**Reflectance at 589 nm and mean nearest-neighbour distance of crystals that contain gallium**

Calculations with PBEsol in VASP 6.6.1 give the reflectance at 589 nm and mean nearest-neighbour distance of the 11 crystals that contain gallium shown in the table.

```json
[
  {"crystal": "Sc3GaN4", "structure": "P-43m", "reflectance at 589 nm (%)": 23.68, "mean nearest-neighbour distance (Å)": 2.031},
  {"crystal": "NdGaO3", "structure": "cubic perovskite", "reflectance at 589 nm (%)": 17.43, "mean nearest-neighbour distance (Å)": 2.071},
  {"crystal": "Ga2TeSeS", "structure": "Cc", "reflectance at 589 nm (%)": 30.92, "mean nearest-neighbour distance (Å)": 2.382},
  {"crystal": "AgGaS2", "structure": "I4/mcm", "reflectance at 589 nm (%)": 30.48, "mean nearest-neighbour distance (Å)": 2.383},
  {"crystal": "AlGa4In3P8", "structure": "Pm", "reflectance at 589 nm (%)": 35.49, "mean nearest-neighbour distance (Å)": 2.395},
  {"crystal": "GaInS2", "structure": "I4/mcm", "reflectance at 589 nm (%)": 27.53, "mean nearest-neighbour distance (Å)": 2.444},
  {"crystal": "GaAs", "structure": "wurtzite", "reflectance at 589 nm (%)": 40.46, "mean nearest-neighbour distance (Å)": 2.448},
  {"crystal": "V2MnGa2Ni3", "structure": "Pn-3m", "reflectance at 589 nm (%)": 55.97, "mean nearest-neighbour distance (Å)": 2.474},
  {"crystal": "VMnGaNi", "structure": "F-43m", "reflectance at 589 nm (%)": 59.45, "mean nearest-neighbour distance (Å)": 2.474},
  {"crystal": "GaIr", "structure": "Pnma", "reflectance at 589 nm (%)": 55.20, "mean nearest-neighbour distance (Å)": 2.557},
  {"crystal": "GaInSbAs", "structure": "P2", "reflectance at 589 nm (%)": 42.32, "mean nearest-neighbour distance (Å)": 2.582}
]
```

The mean nearest-neighbour distance and the reflectance at 589 nm tend to rise together: where the mean nearest-neighbour distance is larger, the reflectance at 589 nm is usually higher too. Compare GaInSbAs and VMnGaNi: the mean nearest-neighbour distance is 2.582 Å for GaInSbAs and 2.474 Å for VMnGaNi, so GaInSbAs has the larger mean nearest-neighbour distance. Its reflectance at 589 nm, however, is lower: 42.32 % against 59.45 %.